# Point defects in crystals that contain oxygen: calculated outward shift of the neighbours and maximum shift of a host atom

The table below gives the outward shift of the neighbours and maximum shift of a host atom for 16 point defects in crystals that contain oxygen. All values were obtained from rigid-ion Morse calculations carried out in LAMMPS.

\begin{tabular}{lrrrr}
\hline
crystal & crystal structure & defect & mean outward shift of neighbours (Å) & max. shift of a host atom (Å) \\
\hline
ScAl3O6 & R3 & Sc-on-Al antisite (site 1 of 3), cell of 40 atoms & 0.11 & 0.158 \\
SiGe2SnO8 & Cmmm & Sn-on-Ge antisite, cell of 24 atoms & 0.10 & 0.119 \\
Si2GeSnO8 & Cmm2 & Ge-on-Si antisite (site 1 of 2), cell of 24 atoms & 0.04 & 0.045 \\
Mg5ZnO6 & Cmmm & Zn-on-Mg antisite (site 2 of 3), cell of 24 atoms & -0.01 & 0.016 \\
Mg3ZnO4 & R-3m & Mg-on-Zn antisite, cell of 32 atoms & 0.01 & 0.013 \\
Mg2TiGeO6 & R3 & Ge-on-Ti antisite, cell of 40 atoms & -0.04 & 0.059 \\
Sr3ZrTi2O9 & P-3m1 & Zr-on-Ti antisite, cell of 30 atoms & 0.09 & 0.103 \\
MgZn4O5 & Cm & Mg-on-Zn antisite (site 1 of 4), cell of 30 atoms & 0.02 & 0.025 \\
Mg2Zn3O5 & Cm & Mg-on-Zn antisite (site 1 of 3), cell of 30 atoms & 0.02 & 0.025 \\
MgZnO2 & P3m1 & Mg-on-Zn antisite (site 2 of 2), cell of 32 atoms & 0.02 & 0.021 \\
GeSn3O8 & Immm & Ge-on-Sn antisite (site 2 of 2), cell of 24 atoms & -0.09 & 0.094 \\
ZrTiO4 & Pnc2 & Ti-on-Zr antisite, cell of 24 atoms & -0.09 & 0.148 \\
SnSiO4 & Cmmm & Si-on-Sn antisite, cell of 24 atoms & -0.13 & 0.345 \\
GeSnO4 & P2\_1/c & Ge-on-Sn antisite, cell of 24 atoms & -0.10 & 0.167 \\
MgZn2O3 & P3m1 & Zn-on-Mg antisite (site 1 of 2), cell of 36 atoms & -0.02 & 0.025 \\
Si3GeO8 & Immm & Ge-on-Si antisite (site 2 of 2), cell of 36 atoms & 0.04 & 0.047 \\
\hline
\end{tabular}

We find no evident connection between the maximum shift of a host atom and the outward shift of the neighbours for this set of crystals. The outward shift of the neighbours ranges from −0.13 Å for the Si-on-Sn antisite in SnSiO4 to 0.11 Å for the Sc-on-Al antisite in ScAl3O6.